For this report, 18 crystals that contain fluorine were studied. Their band gap, density, volume per atom and formation energy, as calculated with PBEsol in Quantum ESPRESSO, are shown in the table. It is common for PBEsol to give band gaps that are smaller than those found in measurements.

```
crystal	structure	band gap (eV)	density (g/cm³)	volume per atom (Å³)	formation energy (eV/atom)
Ag2F	CdI2 type	0.000	9.029	14.390	-0.6714
LaCN2F	Cmcm	2.595	5.090	12.915	-1.7605
CsBe2BO3F2	R32	6.081	3.374	13.547	-2.8821
CsNbF6	R-3	5.589	3.777	18.672	-3.1997
Ca2OF2	Cmmm	2.937	3.098	14.383	-3.3103
Cu5Br4F	I4/mmm	0.000	6.117	17.817	-0.2570
Li2MnF6	P-31m	2.126	3.461	9.747	-2.6674
CaHgF4	Cmmm	2.424	5.401	16.227	-2.6298
CaCdF4	Cmmm	4.404	4.079	15.501	-3.0194
Ca2BeF6	Immm	5.880	3.141	11.934	-3.3881
ZrCdF6	R-3m	4.295	6.676	9.876	-2.6767
SrBrF	P4/nmm	5.038	4.870	21.201	-3.1889
NaLiFe2F6	Amm2	0.000	3.978	10.669	-2.2734
NbSe2F	Amm2	0.000	4.206	26.636	-1.0909
CsReN2F2	C2/c	1.150	5.725	18.616	-1.1096
NaHgF2	R-3m	0.000	6.773	16.034	-1.7434
Co2PF	R-3m	0.000	6.926	10.060	-0.5828
NaPF6	Fm-3m	7.242	2.287	15.245	-2.7726
```

As a rough trend, the formation energy is lower for crystals whose band gap is larger. An exception is NaPF6: its band gap is larger than that of Ca2OF2 (7.242 eV against 2.937 eV), yet its formation energy is higher (−2.7726 eV/atom against −3.3103 eV/atom). Likewise, CsReN2F2 does not follow the pattern when it is compared with NaLiFe2F6. With 1.150 eV for CsReN2F2 and 0.000 eV for NaLiFe2F6, CsReN2F2 has the larger band gap, but its formation energy is higher (−1.1096 eV/atom against −2.2734 eV/atom).